# Ionisation energy, electron affinity, surface energy and band gap of films that contain sulfur

The table below lists ionisation energy, electron affinity, surface energy and band gap for 13 films that contain sulfur. All values were calculated with r2SCAN in VASP 6.6.1.

| crystal | crystal structure | film | ionisation energy (eV) | electron affinity (eV) | surface energy (J/m²) | band gap (eV) |
|---|---|---|---|---|---|---|
| GaInS3(110) | C2/m | 11.0 Å | 5.74 | 5.25 | 0.69 | 0.49 |
| HgS(110) | zinc blende | 16.7 Å | 5.74 | 5.23 | 0.22 | 0.52 |
| AlGaS3(001) | C2/m | 20.3 Å | 6.79 | 4.93 | 0.73 | 1.86 |
| Cd2HgSeS2(010) | Cm | 8.3 Å | 6.02 | 4.43 | 0.33 | 1.58 |
| Cd3Se2S(100) | Imm2 | 8.6 Å | 6.08 | 4.20 | 0.38 | 1.88 |
| RuS2(001) | Pa-3 | 8.4 Å | 5.11 | 4.04 | 1.26 | 1.07 |
| CdHgSeS(11-20) | R3m | 4.2 Å | 5.86 | 4.02 | 0.24 | 1.84 |
| BiS2(001) | C2/m | 13.2 Å | 5.20 | 3.71 | 0.16 | 1.49 |
| ZnS(110) | zinc blende | 9.5 Å | 6.28 | 3.34 | 0.55 | 2.94 |
| Mg4Se3S(11-20) | P-6m2 | 6.7 Å | 5.76 | 2.82 | 0.50 | 2.93 |
| Zn2BeS3(11-20) | P3m1 | 3.7 Å | 6.64 | 2.70 | 0.39 | 3.94 |
| Na4SeS(101) | P4/mmm | 15.3 Å | 4.16 | 1.35 | 0.28 | 2.81 |
| Rb2S(111) | antifluorite | 4.5 Å | 2.96 | 0.86 | 0.18 | 2.10 |

Crystals with a larger band gap mostly have a smaller electron affinity. It is a tendency, not a strict rule. Against this, AlGaS3(001) has a larger band gap than RuS2(001) (1.86 eV against 1.07 eV). Its electron affinity, 4.93 eV, is larger than that of RuS2(001), 4.04 eV. The band gap of Zn2BeS3(11-20) is the largest here, 3.94 eV. The band gap of GaInS3(110) is the smallest, 0.49 eV.